The table below lists the work function and density of states near the Fermi level of 11 films that contain tin, as calculated with LDA in SIESTA. All structures entered the calculations in the form obtained from an earlier relaxation with PBEsol.

```
crystal            crystal structure                    film  work function (eV)  DOS within 0.2 eV of the Fermi level (states/eV per atom)
Ni3Sn(0001)                 P6_3/mmc                   4.2 Å                 4.8                                                      1.387
Cu3Sn(100)                      Pmmn                   4.3 Å                 4.7                                                      0.517
Fe3Sn(110)                     Fm-3m                   4.2 Å                 4.7                                                      0.927
Mn3Sn(0001)                 P6_3/mmc                   8.5 Å                 4.6                                                      1.440
AgAuPd2Sn2(10-10)              P-3m1                   4.0 Å                 4.6                                                      0.476
IrSn2(111)                  fluorite                  14.7 Å                 4.4                                                      0.582
LiMgSn(110)             half-Heusler                  11.2 Å                 4.0                                                      0.419
GaSn2Pb2(100)                   P2/c                  18.3 Å                 4.0                                                      0.394
ScSn2S3(001)                       –  8 Å, Sn at the surface                 3.6                                                      0.426
BaGa4Sn(11-20)                  P3m1                   9.5 Å                 3.3                                                      0.413
K2Sn2TeC(11-20)                 P3m1                   5.7 Å                 1.9                                                      0.235
```

A larger work function is generally accompanied by a higher density of states near the Fermi level in this table. Consider, as a counterexample, Cu3Sn(100) and Mn3Sn(0001). The work function is 4.7 eV for Cu3Sn(100) and 4.6 eV for Mn3Sn(0001), whereas the density of states near the Fermi level is 0.517 states/eV per atom and 1.440 states/eV per atom, so the density of states near the Fermi level of Cu3Sn(100) is lower despite its larger work function. The highest density of states near the Fermi level in the table belongs to Mn3Sn(0001) (1.440 states/eV per atom), the lowest to K2Sn2TeC(11-20) (0.235 states/eV per atom).